Collected here are 9 crystals that contain aluminium together with their volume per atom and bulk modulus, as calculated in LAMMPS 22 Jul 2025 with rigid-ion Morse.

```
crystal       structure  volume per atom (Å³)  bulk modulus (GPa)
Sr2Ca2Al6O13       Fmm2                  15.3                  87
LiAlSn2O6            R3                  10.6                 170
SrAl2SnO6        P4/mmm                  10.4                 196
SrZrAl2O6        P4/mmm                  10.2                 206
ScAlO3              R32                  10.1                 239
CaTiAl2O6        P4/mmm                  10.0                 196
ZnAl2O4          spinel                   9.3                 227
MgAl2O4            Imma                   9.1                 224
Al2SiO5             P-1                   9.1                 206
```

The bulk modulus and the volume per atom largely run against each other: a higher bulk modulus usually comes with a smaller volume per atom. Not every pair fits, however. Compared with Al2SiO5, ScAlO3 has the higher bulk modulus, 239 GPa against 206 GPa, and still its volume per atom of 10.1 Å³ is larger than the 9.1 Å³ of Al2SiO5. SrZrAl2O6 and CaTiAl2O6 also go against the tendency. With 206 GPa for SrZrAl2O6 and 196 GPa for CaTiAl2O6, SrZrAl2O6 has the higher bulk modulus, and yet its volume per atom of 10.2 Å³ is larger than that of CaTiAl2O6 at 10.0 Å³. The 3 crystals that contain strontium have a mean volume per atom of 12.0 Å³, against 9.7 Å³ for the others.